The table below lists the density of states near the Fermi level and Fermi velocity of 12 crystals of space group R3m, calculated with LAK in VASP. Structure relaxation had been done in advance, with r2SCAN. Unlike the other columns, the mean atomic mass followed directly from the formula.

| crystal | DOS within 0.2 eV of the Fermi level (states/eV per atom) | mean atomic mass (u) | mean Fermi velocity (×10⁵ m/s) |
|---|---|---|---|
| ZrWSiC | 0.2 | 79 | 3.31 |
| HfWSiC | 0.2 | 101 | 3.82 |
| MoSiC2 | 0.3 | 37 | 3.20 |
| ZnCuSe2 | 0.5 | 72 | 4.42 |
| TiCuO2 | 0.5 | 36 | 3.02 |
| InAuTeSe | 0.5 | 130 | 5.84 |
| HfTaSiC | 0.6 | 100 | 4.45 |
| HfTiC | 0.6 | 79 | 3.31 |
| TiWSiC | 0.7 | 68 | 3.97 |
| CrMoSiC | 0.8 | 47 | 3.18 |
| NbMoSiC | 0.8 | 57 | 3.68 |
| TiCrSiC | 0.9 | 35 | 2.47 |

There was a general trend in the table for the mean atomic mass to be higher when the Fermi velocity was higher. Comparing TiWSiC with ZrWSiC gave an exception. TiWSiC had a higher Fermi velocity, 3.97 ×10⁵ m/s against 3.31 ×10⁵ m/s, and still a mean atomic mass that was lower, 68 u against 79 u. The mean Fermi velocity was 3.49 ×10⁵ m/s among the 9 crystals that contain carbon and 4.43 ×10⁵ m/s among the rest.